**Formation energy and volume per atom calculated for crystals of space group P4/mmm**

In this example, 9 crystals of space group P4/mmm are compared. Their formation energy and volume per atom were calculated with PBE, using GPAW.

```
crystal	formation energy (eV/atom)	volume per atom (Å³)
ScGaN2	-0.8793	10.790
Mg2TiSnO6	-1.9619	12.166
Mn2FePt	-0.0630	13.043
GaCo2Sn	-0.0185	13.897
CoNiSi2Ge2	-0.2868	14.240
CuIr2W	-0.1043	14.318
Mn2TeSe	-0.1555	21.688
BiHF2	-1.3653	22.397
Sn2SeS	-0.4071	26.362
```

The lowest formation energy in this set, -1.9619 eV/atom, belongs to Mg2TiSnO6, and the highest formation energy, -0.0185 eV/atom, belongs to GaCo2Sn. A clear link between volume per atom and formation energy is not apparent in this set of crystals.